Below you find the transverse speed of sound, Young's modulus and longitudinal speed of sound of 9 crystals that contain iron. None of these values were measured. They were calculated with MACE-MPA-0 in MACE.

\begin{tabular}{lrrr}
\hline
crystal & transverse speed of sound (km/s) & Young's modulus (GPa) & longitudinal speed of sound (km/s) \\
\hline
Mn2CdFe4Ge (R-3m) & 2.2 & 107.16 & 4.7 \\
GaFeBi2O6 (R3) & 2.3 & 114.17 & 4.3 \\
Fe6Ni2As3P (Pm) & 2.3 & 114.60 & 4.9 \\
Mn3Fe3GeSn (P-6m2) & 2.4 & 123.90 & 4.3 \\
Fe2TeSeS2 (Pm) & 3.1 & 156.67 & 5.2 \\
AlIn2Fe3Co6 (Immm) & 3.0 & 200.40 & 5.8 \\
TiVFe2 (P4/mmm) & 3.4 & 209.03 & 6.2 \\
V2FeW (Heusler) & 2.8 & 232.01 & 6.0 \\
FeNi7 (Fm-3m) & 3.3 & 250.36 & 6.2 \\
\hline
\end{tabular}

The Young's modulus is highest for FeNi7. Its value is 250.36 GPa. The Young's modulus is lowest for Mn2CdFe4Ge. Its value is 107.16 GPa. There is a tendency in the table. Crystals with a higher longitudinal speed of sound generally show a higher Young's modulus. It holds for most crystals, but not necessarily for all. Take Mn2CdFe4Ge and Mn3Fe3GeSn as a counterexample. Their longitudinal speed of sound values are 4.7 km/s and 4.3 km/s. Their Young's modulus values are 107.16 GPa and 123.90 GPa. So Mn2CdFe4Ge has the higher longitudinal speed of sound, but its Young's modulus is lower.